This table covers 10 crystals of space group P-3m1. For each crystal it gives the volume per atom and bulk modulus. The values come from calculations with PET-OMAD-S in UPET 0.3.1.

| crystal | volume per atom (Å³) | bulk modulus (GPa) |
|---|---|---|
| Cs2PdC2 | 28.2 | 32.0 |
| AlAg | 16.3 | 99.3 |
| Cu3Pt2 | 14.8 | 166.5 |
| SrAl2C2 | 13.9 | 114.5 |
| ZnBe2Cu3 | 10.5 | 134.7 |
| Ga3NiRu2 | 12.9 | 196.2 |
| K2PdC2 | 23.4 | 36.4 |
| Na2PdC2 | 18.0 | 48.8 |
| Rb2PdC2 | 25.8 | 34.2 |
| AgPtBi2 | 23.8 | 79.1 |

As a rule, a higher bulk modulus goes with a smaller volume per atom in this table. An exception is Cu3Pt2. Its bulk modulus of 166.5 GPa is higher than the 114.5 GPa of SrAl2C2. Its volume per atom of 14.8 Å³ is larger than the 13.9 Å³ of SrAl2C2.